A table of maximum atomic spin moment and gap between filled and empty levels for point defects in crystals that contain fluorine

Here are the maximum atomic spin moment and gap between filled and empty levels I calculated for 7 point defects in crystals that contain fluorine, using PW91 as implemented in SIESTA. Before these calculations, the structures were relaxed with PBEsol.

```
crystal  crystal structure                                                                defect  max. spin moment of an atom (μB)  gap between filled and empty levels (eV)
SrCaF4              P4/mmm                                          Ca vacancy, cell of 47 atoms                               0.1                                      0.00
LiF               wurtzite                                             S-doped, cell of 36 atoms                               0.8                                      0.00
VF2               P4_2/mnm    C-doped, +0.5% biaxial strain in the (001) plane, cell of 24 atoms                               2.7                                      0.00
CaF2                  Pnma                                          Ca vacancy, cell of 23 atoms                               0.3                                      0.00
CoF2              P4_2/mnm  F vacancy, −1.6% biaxial strain in the (001) plane, cell of 23 atoms                               2.7                                      0.07
Cs2PtF6              Fm-3m                                           F vacancy, cell of 35 atoms                               0.6                                      1.09
KSrCO3F              P-6m2                                             N-doped, cell of 42 atoms                               0.8                                      1.30
```

Between the maximum atomic spin moment and the gap between filled and empty levels I can see no clear relation in this table.